## A table of computed elastic constant C11, elastic constant C44, volume per atom and elastic constant C12 for crystals that contain oxygen

We report the elastic constant C11, elastic constant C44, volume per atom and elastic constant C12 of 6 crystals that contain oxygen. All values were computed with PET-MAD-S 1.6 in UPET.

```
crystal            C11 (GPa)  C44 (GPa)  volume per atom (Å³)  C12 (GPa)
CoCuSeO (R3m)         165.64      15.82                13.936      66.20
Li2HfWO6 (P4/m)       232.56      55.55                11.507     120.77
GaInAg2O4 (P-3m1)     192.99       9.42                13.330      89.50
MoTeO6 (P4mm)         354.77      65.42                13.712     204.04
CdO (P4_2/mnm)         94.76      12.41                16.925      87.22
Ba2TaBiO6 (Fm-3m)     272.22      41.86                15.886      59.68
```

Among these crystals, the volume per atom is largest for CdO (16.925 Å³). It is smallest for Li2HfWO6 (11.507 Å³). Crystals with a larger volume per atom tend to have a lower elastic constant C12. The trend is not strict. An exception appears for MoTeO6 and Li2HfWO6. Their volumes per atom are 13.712 Å³ and 11.507 Å³, so the volume per atom of MoTeO6 is larger. Their elastic constants C12 are 204.04 GPa and 120.77 GPa, so the elastic constant C12 of MoTeO6 is higher.